Fermi velocity, density and density of states near the Fermi level for crystals of space group P6/mmm

For a first look at crystals of space group P6/mmm, the table shows the Fermi velocity, density and density of states near the Fermi level of 12 of them, as calculated with WC in SIESTA 5.4.2. One column is different from the rest: the mean atomic mass follows from the formula and is not a calculated result.

\begin{tabular}{lrrrr}
\hline
crystal & mean Fermi velocity (×10⁵ m/s) & mean atomic mass (u) & density (g/cm³) & DOS within 0.2 eV of the Fermi level (states/eV per atom) \\
\hline
MgB2 & 8.354 & 15.3 & 2.6 & 0.236 \\
Li2Zn & 8.489 & 26.4 & 3.0 & 0.374 \\
ScB2 & 6.055 & 22.2 & 3.7 & 0.304 \\
Li2Ag & 8.120 & 40.6 & 4.3 & 0.361 \\
Ti & 2.320 & 47.9 & 4.8 & 0.965 \\
YB2 & 6.150 & 36.8 & 5.1 & 0.319 \\
ZrP2 & 7.044 & 51.1 & 5.2 & 0.613 \\
MgCu2 & 10.522 & 50.5 & 6.0 & 0.330 \\
ZrC2 & 8.463 & 38.4 & 6.7 & 0.299 \\
LaCu2 & 5.638 & 88.7 & 7.4 & 0.586 \\
WSi2 & 7.931 & 80.0 & 9.5 & 0.429 \\
LuB2 & 6.940 & 65.5 & 10.0 & 0.287 \\
\hline
\end{tabular}

Crystals with a higher mean atomic mass mostly have a higher density as well. Li2Ag and YB2 go against this. With 40.6 u, Li2Ag has the higher mean atomic mass (for YB2 it is 36.8 u), but the density of Li2Ag, 4.3 g/cm³, is lower than that of YB2, 5.1 g/cm³. Li2Ag has the heavier atoms but also the larger volume per atom, 15.668 Å³ compared with 11.888 Å³ for YB2. The extra room explains why Li2Ag ends up the less dense of the two. Likewise, Ti has a higher mean atomic mass than ZrC2 (47.9 u and 38.4 u), and still its density (4.8 g/cm³) is lower than that of ZrC2 (6.7 g/cm³). You might expect the crystal with heavier atoms to be denser. For Ti and ZrC2 it goes the other way, because the atoms of Ti take up more room (16.542 Å³ against 9.556 Å³). Density is simply mean atomic mass divided by volume per atom, so the volume wins here.